Band gaps of crystals of two elements

For 15 crystals of two elements, the band gaps were calculated with r2SCAN+rVV10, using the unnamed code. The values are given in the table below. The geometries were taken from an earlier relaxation with rVV10. It should be noted that the mean atomic mass is taken from the formula rather than from the calculations.

```
crystal,structure,mean atomic mass (u),band gap (eV)
MgO,rock salt,20,5.30
AlCl3,R-3,33,5.84
MnCl2,R-3m,42,3.13
CoCl2,R-3m,43,1.56
Si3Ge2,R-3m,46,0.00
GeCl2,CdI2 type,48,2.62
MoCl3,C2/m,51,2.09
NbS2,CdI2 type,52,0.00
SnS2,CdI2 type,61,1.33
SnO,Cmc2_1,67,1.65
Ga3Ge2,R-3m,71,0.00
PdSe2,Pa-3,88,0.00
In3Ge2,R-3m,98,0.00
CrTe2,P-3m1,102,0.00
CoI2,C2/m,104,0.46
```

For most entries, a higher mean atomic mass is accompanied by a smaller band gap. This does not hold for SnO and Si3Ge2. The mean atomic mass of SnO is higher (67 u against 46 u), but its band gap is larger (1.65 eV against 0.00 eV). For the 5 crystals that contain chlorine, the mean band gap is 3.05 eV. For the remaining crystals it is 0.87 eV.